Computed Fermi velocity and density of crystals of space group P-6m2 that contain nitrogen

Here are 12 crystals of space group P-6m2 that contain nitrogen with their Fermi velocity and density. None of these numbers were measured. They come from r2SCAN calculations run in the unnamed plane-wave code.

```
crystal  mean Fermi velocity (×10⁵ m/s)  density (g/cm³)
SrTiN2                             2.12              4.3
TiWN2                              2.60             10.9
TiPbN2                             2.99              7.8
TaVN2                              3.03             11.1
NbVN2                              3.31              7.3
ZrNbN2                             4.26              7.8
TaNbN2                             4.32             11.8
Mo2AsN                             4.55              9.1
TaMoN2                             4.68             12.1
NbMoN2                             4.76              8.6
Re3N                               6.14             19.5
WMoN2                              6.37             12.8
```

WMoN2 has the highest Fermi velocity in the table, at 6.37 ×10⁵ m/s. SrTiN2 has the lowest, at 2.12 ×10⁵ m/s. In most cases, the crystal with the higher density also has the higher Fermi velocity. Not every crystal fits. TiWN2 has a higher density than ZrNbN2, 10.9 g/cm³ against 7.8 g/cm³. Yet its Fermi velocity is lower, 2.60 ×10⁵ m/s against 4.26 ×10⁵ m/s. Split the table in two. The 3 crystals that contain titanium average 2.57 ×10⁵ m/s in Fermi velocity, the rest 4.60 ×10⁵ m/s.